Computed maximum zone-centre phonon frequency without LO shift and density of crystals that contain tantalum

Collected below are the maximum zone-centre phonon frequency without LO shift and density of 6 crystals that contain tantalum, obtained from EAM calculations carried out with LAMMPS.

| crystal | max. phonon at Γ, no LO shift (cm⁻¹) | density (g/cm³) |
|---|---|---|
| TaAl5CuW (P4/mmm) | 302.08 | 7.27 |
| TaNi6W (P-6m2) | 297.23 | 12.62 |
| Ta2Mo3 (Fmmm) | 265.34 | 13.10 |
| TaW7 (P2/m) | 232.02 | 18.97 |
| TaW7 (Im-3m) | 231.75 | 18.98 |
| TiTa6 (R-3) | 224.51 | 14.96 |

Crystals with a higher maximum zone-centre phonon frequency without LO shift tend to have a lower density. A comparison of TaW7 (P2/m) with TiTa6 runs the other way. With 232.02 cm⁻¹ against 224.51 cm⁻¹, the maximum zone-centre phonon frequency without LO shift of TaW7 (P2/m) is higher, while its density, 18.97 g/cm³ against 14.96 g/cm³, is higher. Within this set, TaW7 (Im-3m) shows the highest density and TaAl5CuW the lowest.